**Volume per atom and density of crystals that contain niobium**

For 12 crystals that contain niobium, we calculated the volume per atom and density with PW91, running GPAW 26.7.0. Here is what came out. The mean atomic mass in the table follows from the formula alone, so no calculation was needed for it.

```
crystal	structure	mean atomic mass (u)	volume per atom (Å³)	density (g/cm³)
TaNbSb2	Imm2	129	21.38	10.04
NbTe4	P4/mcc	121	30.13	6.65
Nb3Sb	Pm-3n	100	18.47	9.00
Nb3Ga	Pm-3n	87	17.34	8.34
NbAs	I4_1md	84	17.71	7.87
NbW2C3	P-6m2	83	12.44	11.05
TaNbC2	P4/mmm	74	11.22	11.02
TiTa2NbSi8	Pmm2	61	15.04	6.69
Hf2TiNbSi8	Pmm2	60	15.66	6.38
Ti3NbSi4	Pmmm	44	15.06	4.81
TiNbC2	P4/mmm	41	10.74	6.37
NbSiC2	P6_3mc	36	12.43	4.84
```

As a rough rule here, the larger the volume per atom, the higher the mean atomic mass. Hf2TiNbSi8 and NbW2C3 go against this. The volume per atom of Hf2TiNbSi8 is larger (15.66 Å³ versus 12.44 Å³), but its mean atomic mass, 60 u, is lower than the 83 u of NbW2C3. A further exception is Ti3NbSi4 compared with TaNbC2. Although the volume per atom of Ti3NbSi4 is larger (15.06 Å³ versus 11.22 Å³), its mean atomic mass is lower (44 u versus 74 u). The volume per atom barely separates NbW2C3 from NbSiC2, at 12.44 Å³ and 12.43 Å³, while the mean atomic mass does, at 83 u and 36 u. Splitting the table, we find a mean volume per atom of 11.71 Å³ for the 4 crystals that contain carbon and 18.85 Å³ for the others.